Below are the density, formation energy and volume per atom of 11 crystals of space group P-6m2. They come from PBEsol calculations in VASP 6.6.1. Mean atomic masses are taken from the formula alone.

| crystal | density (g/cm³) | mean atomic mass (u) | formation energy (eV/atom) | volume per atom (Å³) |
|---|---|---|---|---|
| Ta3Te2Se | 12.7 | 146.2 | 0.0020 | 19.108 |
| BaSrO2 | 5.9 | 64.2 | -2.6797 | 18.216 |
| Ni3Ag3Sn2 | 10.0 | 92.1 | 0.0240 | 15.287 |
| In2NiSnO6 | 6.8 | 50.3 | -1.3816 | 12.339 |
| Ti4AlInN2 | 5.6 | 45.2 | -1.2624 | 13.455 |
| La2AlGaNi8 | 8.1 | 70.3 | -0.4167 | 14.447 |
| Mg2PBr | 2.7 | 39.9 | -0.7659 | 24.247 |
| ZrIr6Si3Ge3 | 13.0 | 119.0 | -0.3892 | 15.188 |
| InNi4Ag | 9.7 | 76.2 | 0.1513 | 13.038 |
| Mn3Fe3Pb2 | 11.0 | 93.3 | 0.3449 | 14.031 |
| Zr3Hf2In | 9.3 | 124.2 | -0.0788 | 22.221 |

The highest formation energy in the table belongs to Mn3Fe3Pb2 (0.3449 eV/atom). The lowest formation energy belongs to BaSrO2 (-2.6797 eV/atom). Crystals with a higher formation energy tend to have a higher density. InNi4Ag and ZrIr6Si3Ge3 go against this trend. The formation energy of InNi4Ag is higher (0.1513 eV/atom against -0.3892 eV/atom). Yet its density is lower: 9.7 g/cm³ against 13.0 g/cm³.